A look at crystals of space group P4mm that contain oxygen through their formation energy and band gap

For 15 crystals of space group P4mm that contain oxygen, we calculated the formation energy and band gap with PBE, using SIESTA. The results are collected in the table that follows. Unlike the other columns, the mean atomic mass requires no calculation of the crystal. The formula alone fixes it.

\begin{tabular}{lrrr}
\hline
crystal & formation energy (eV/atom) & mean atomic mass (u) & band gap (eV) \\
\hline
KLa2TaO6 & -3.03 & 59 & 2.007 \\
CaZr2PbO6 & -2.91 & 53 & 2.879 \\
BiFeO3 & -1.23 & 63 & 0.217 \\
KSc2TaO6 & -2.96 & 41 & 1.863 \\
CuPO2 & -0.40 & 32 & 0.000 \\
SrTi2PbO6 & -2.84 & 49 & 1.808 \\
CaYCuAgO5 & -1.75 & 42 & 0.000 \\
SrHf2PbO6 & -3.02 & 75 & 3.054 \\
CuBiO2 & -0.70 & 76 & 0.000 \\
NiBiO3 & -0.93 & 63 & 0.000 \\
KTi2TaO6 & -2.65 & 41 & 0.000 \\
Zn2CdSnO4 & -1.01 & 53 & 0.000 \\
KTaAl2O6 & -2.40 & 37 & 0.192 \\
SrZr2PbO6 & -2.96 & 57 & 2.979 \\
BaSrTiRuO6 & -2.67 & 47 & 0.000 \\
\hline
\end{tabular}

Crystals with a larger band gap tend to have a lower formation energy. Compare BiFeO3 and BaSrTiRuO6: the band gap is larger for BiFeO3 (0.217 eV, against 0.000 eV), while the formation energy is higher (-1.23 eV/atom, against -2.67 eV/atom). If we separate the 4 crystals that contain lead from the rest, the mean band gap comes to 2.680 eV for that group and 0.389 eV for the others.

These results say nothing about whether each crystal can be made in practice, and some of the crystals exist only as calculated structures.